The table lists the minimum direct gap, bulk modulus, lattice parameter a and elastic constant C33 of 7 crystals of space group P3m1. All values were calculated with LDA in CP2K 2026.2.

| crystal | minimum direct gap (eV) | bulk modulus (GPa) | a (Å) | C33 (GPa) |
|---|---|---|---|---|
| SiPbC2 | 1.740 | 160.67 | 3.34 | 404.62 |
| Mg2ZnCdO4 | 0.842 | 125.88 | 3.31 | 193.59 |
| MgZnSe2 | 1.457 | 58.26 | 4.05 | 104.39 |
| Zr2SeS3 | 0.893 | 42.81 | 3.61 | 51.62 |
| TiAsCl | 0.833 | 39.48 | 3.41 | 51.34 |
| GaIn3Se4 | 0.245 | 29.44 | 3.91 | 36.54 |
| GaInTeSe | 0.276 | 28.81 | 4.02 | 31.94 |

Ranked by elastic constant C33, the crystals stand in precisely the order they take when ranked by bulk modulus.